Band gap and electronic permittivity of crystals that contain magnesium

The table lists the band gap and electronic permittivity of 7 crystals that contain magnesium, calculated with PBEsol in Quantum ESPRESSO. The crystal structures were relaxed beforehand with PBE, a different method from the one used for these values. Only the formula is needed for the mean atomic mass, so it does not depend on the calculations.

| crystal | structure | band gap (eV) | electronic relative permittivity | mean atomic mass (u) |
|---|---|---|---|---|
| Na2MgC2O6 | R-3 | 4.4 | 2.5 | 17 |
| MgSiN2 | I-42d | 3.3 | 4.5 | 20 |
| MgF2 | rutile | 6.7 | 2.0 | 21 |
| Mg3ZnO4 | P-43m | 2.6 | 3.4 | 25 |
| Mg3ZnO4 | Pm-3m | 2.1 | 3.8 | 25 |
| MgSe | zinc blende | 2.4 | 4.8 | 52 |
| MgTe | zinc blende | 2.2 | 5.6 | 76 |

In most cases, a crystal with a larger band gap has a lower mean atomic mass. Against this tendency, MgSe has a larger band gap than Mg3ZnO4 (Pm-3m) (2.4 eV against 2.1 eV) and still a higher mean atomic mass (52 u against 25 u). At the top of the range of band gap is MgF2 with 6.7 eV. At the bottom is Mg3ZnO4 (Pm-3m) with 2.1 eV.